This table covers 13 crystals that contain oxygen. Its columns give the effective electron mass, band gap and mean nearest-neighbour distance. The numbers come from PBE+U calculations run in Quantum ESPRESSO.

| crystal | structure | electron mass (mₑ) | band gap (eV) | mean nearest-neighbour distance (Å) |
|---|---|---|---|---|
| TiSiO4 | F-43m | 4.386 | 4.213 | 1.663 |
| SnSiO4 | F-43m | 0.470 | 2.793 | 1.671 |
| Ti2N2O | Cmc2_1 | 0.989 | 2.261 | 1.867 |
| HfGeO4 | P2/c | 0.520 | 3.345 | 1.931 |
| ZrGeO4 | P-4m2 | 0.260 | 0.989 | 1.960 |
| MgZnRh4O8 | F-43m | 0.574 | 0.815 | 2.041 |
| ZrTiPb2O6 | Pmm2 | 0.340 | 2.456 | 2.046 |
| HfTiPb2O6 | Pmm2 | 0.329 | 2.472 | 2.059 |
| HfTiPb2O6 | P4mm | 0.328 | 2.518 | 2.064 |
| MgTiO3 | cubic perovskite | 0.310 | 1.577 | 2.079 |
| KLaTi2O6 | Fm-3m | 0.666 | 2.115 | 2.132 |
| SrTiSnPbO6 | F-43m | 0.432 | 2.777 | 2.163 |
| BaSrHfTiO6 | F-43m | 0.693 | 2.750 | 2.181 |

Let us start with the mean nearest-neighbour distance. BaSrHfTiO6 has the largest mean nearest-neighbour distance in the table, at 2.181 Å. TiSiO4 has the smallest, at 1.663 Å. We looked for a connection between the mean nearest-neighbour distance and the effective electron mass. In this table, none is clearly visible. Compare TiSiO4 and SnSiO4. Their mean nearest-neighbour distance is almost the same, 1.663 Å and 1.671 Å. Their effective electron mass is clearly different, 4.386 mₑ and 0.470 mₑ.